## Summary of band gaps for crystals that contain oxygen

For 10 crystals that contain oxygen we calculated the band gaps with SCAN, running GPAW 26.7.0, and the results are summarised below. The geometries used here come from an earlier relaxation with PBEsol. Unlike the other columns, the mean atomic mass comes straight from the formula rather than from the calculations.

| crystal | structure | mean atomic mass (u) | band gap (eV) |
|---|---|---|---|
| NaTaO3 | R3c | 50.4 | 3.18 |
| TiGeO3 | R-3 | 33.7 | 1.37 |
| CO2 | P6_322 | 14.7 | 6.19 |
| TaAlO4 | P-4m2 | 45.3 | 3.47 |
| SrMnO3 | I4/mcm | 38.1 | 1.19 |
| FeO | NiAs type | 35.9 | 0.00 |
| Li8HfO6 | R-3 | 22.0 | 6.05 |
| Ti3GeO8 | C2/m | 28.7 | 1.86 |
| CsBiO3 | cubic perovskite | 78.0 | 0.00 |
| TiO2 | P3_121 | 26.6 | 3.98 |

The band gap generally runs against the mean atomic mass: where one is higher, the other is usually smaller. Compare NaTaO3 and FeO: 50.4 u against 35.9 u for the mean atomic mass, but 3.18 eV against 0.00 eV for the band gap, so the band gap of NaTaO3 is larger despite its higher mean atomic mass.